This table gives calculated density of states near the Fermi level and substitution energy for 8 point defects in crystals that contain scandium. The method is PBEsol, and the calculations were done in GPAW.

| crystal | crystal structure | defect | DOS within 0.4 eV of the Fermi level (states/eV per atom) | substitution energy (eV) |
|---|---|---|---|---|
| NaMg4Sc | F-43m | Ta-doped, cell of 24 atoms | 0.83 | 2.81 |
| ScTaC2 | R-3m | Pb-doped, cell of 28 atoms | 0.24 | 8.09 |
| ScInCu2 | Heusler | Pt-doped, cell of 32 atoms | 0.39 | -1.09 |
| ScCd3 | P6_3/mmc | Lu-doped, cell of 24 atoms | 0.56 | 0.12 |
| YSc3B8 | P6/mmm | C-doped, cell of 24 atoms | 0.29 | 0.41 |
| SrScB4C4 | P4/m | Nb-doped, cell of 40 atoms | 0.11 | 2.07 |
| MgScB4 | Pmmm | Li-doped, cell of 24 atoms | 0.19 | 0.40 |
| ScTaB4 | Pmmm | Nb-doped, cell of 24 atoms | 0.18 | 0.80 |

Knowing the substitution energy of a crystal here says little about its density of states near the Fermi level. The density of states near the Fermi level ranges from 0.11 states/eV per atom for Nb-doped SrScB4C4 to 0.83 states/eV per atom for Ta-doped NaMg4Sc. Defect energies are for neutral defects, with atoms exchanged with the pure elements.